I've put the density and density of states near the Fermi level of 21 crystals that contain germanium into the table below. The figures come from PBE calculations run in VASP.

| crystal | structure | density (g/cm³) | DOS within 0.2 eV of the Fermi level (states/eV per atom) |
|---|---|---|---|
| K2Ge2CS | P3m1 | 3.426 | 0.71 |
| MgGeSbP | R3m | 3.767 | 0.58 |
| BaTiGe | P4/nmm | 4.415 | 1.41 |
| Al2CdGeC | P3m1 | 4.422 | 0.29 |
| Cu2GeO4 | I-42m | 5.080 | 0.49 |
| GeSe2 | rutile | 5.209 | 0.52 |
| SiGe2Pb | P-4m2 | 5.841 | 0.11 |
| Zr2V2SiGe | P4mm | 6.375 | 0.49 |
| BaHfGeCl | R3m | 6.396 | 0.62 |
| Ge3Sn4 | C2/m | 6.431 | 0.48 |
| Ge2PbC | P-6m2 | 6.969 | 0.14 |
| ZrNiGe2 | Pmn2_1 | 7.398 | 0.43 |
| LaNi2Ge2 | I4/mmm | 7.561 | 0.80 |
| CoNiGe2 | Pmn2_1 | 8.097 | 0.40 |
| ZrTa2Si4Ge2 | C2 | 8.292 | 0.23 |
| TiTaSiGe | Pmn2_1 | 8.455 | 0.62 |
| Co2Ge | P6_3/mmc | 9.120 | 1.11 |
| In2AuPtGe2 | R-3m | 9.590 | 0.39 |
| CoPtSiGe | Pmn2_1 | 10.285 | 0.27 |
| TiWGe | P-62m | 10.581 | 0.88 |
| TaGe | I4_1md | 11.628 | 0.88 |

The density of states near the Fermi level ranges from 0.11 states/eV per atom for SiGe2Pb up to 1.41 states/eV per atom for BaTiGe. There is no obvious link between the density and the density of states near the Fermi level here.

Split the table into the 3 crystals that contain titanium and the rest, and the mean density of states near the Fermi level is 0.97 states/eV per atom in the first group and 0.50 states/eV per atom in the second. With a density of 4.415 g/cm³, BaTiGe is very close to Al2CdGeC at 4.422 g/cm³. Their density of states near the Fermi level is another matter, at 1.41 states/eV per atom and 0.29 states/eV per atom respectively.